### Results for selenium-doped crystals: change in volume per atom and substitution energy

Runs with SevenNet-0+D3(BJ) in SevenNet give the change in volume per atom and substitution energy of 9 selenium-doped crystals shown below.

| crystal | crystal structure | defect | change in volume (%) | substitution energy (eV) |
|---|---|---|---|---|
| Ga4SbAs2P | P3m1 | Se-doped, cell of 32 atoms | 1.01 | -0.42 |
| MoSnS4 | P-6m2 | Se-doped, cell of 24 atoms | 0.86 | 0.26 |
| In3SbAs2 | I-4m2 | Se-doped, cell of 30 atoms | -0.79 | -0.76 |
| GaN | zinc blende | Se-doped, cell of 32 atoms | 5.21 | 2.80 |
| GaAlN2 | P3m1 | Se-doped, cell of 48 atoms | 3.53 | 4.39 |
| Al2AsP | P-4m2 | Se-doped, cell of 32 atoms | 0.37 | -0.30 |
| HfNb3O6 | R-3 | Se-doped, cell of 40 atoms | 2.24 | 4.08 |
| HfO2 | CdI2 type | Se-doped, cell of 27 atoms | 11.30 | 3.68 |
| AlN | zinc blende | Se-doped, cell of 54 atoms | 2.98 | 4.03 |

Across the table, substitution energies and changes in volume per atom mostly rise together. Exceptions exist, among them Se-doped HfNb3O6 and Se-doped GaN. The substitution energy of Se-doped HfNb3O6 is higher (4.08 eV versus 2.80 eV), while its change in volume per atom is smaller (2.24 % versus 5.21 %).

A further exception involves Se-doped GaAlN2 and Se-doped HfO2. Of the two, Se-doped GaAlN2 has the higher substitution energy (4.39 eV versus 3.68 eV) and yet the smaller change in volume per atom (3.53 % versus 11.30 %). Crystals that contain arsenic (3 in the table) average 0.20 % in change in volume per atom, against 4.35 % for the others. At the top in change in volume per atom stands Se-doped HfO2 with 11.30 %, at the bottom Se-doped In3SbAs2 with -0.79 %.